For 6 point defects in crystals that contain titanium the table gives maximum atomic spin moment, gap between filled and empty levels and substitution energy, each value calculated at the PBEsol level with VASP.

| crystal | crystal structure | defect | max. spin moment of an atom (μB) | gap between filled and empty levels (eV) | substitution energy (eV) |
|---|---|---|---|---|---|
| MgTiB2O6 | R-3 | Sc-doped, cell of 40 atoms | 0.057 | 0.000 | 1.287 |
| ZrHf2TiO8 | C222 | N-doped, cell of 48 atoms | 0.487 | 0.524 | 5.327 |
| TiSi2O6 | C2 | Ga-doped, cell of 36 atoms | 0.127 | 0.000 | 6.133 |
| ZrTi3O8 | Pm | Ga-doped, cell of 24 atoms | 0.154 | 0.000 | 6.273 |
| HfTi3O8 | C222 | In-doped, cell of 36 atoms | 0.393 | 0.234 | 7.003 |
| KLaTi2O6 | Pmm2 | P-doped, cell of 40 atoms | 0.283 | 0.464 | 8.071 |

Looking across the table, a larger gap between filled and empty levels tends to come with a larger maximum atomic spin moment. The tendency does not hold for every pair. P-doped KLaTi2O6 has the larger gap between filled and empty levels (0.464 eV against 0.234 eV for In-doped HfTi3O8), yet its maximum atomic spin moment of 0.283 μB is smaller than that of In-doped HfTi3O8, at 0.393 μB. Here the defects carry no charge, and their energies assume atoms are exchanged with the pure elements.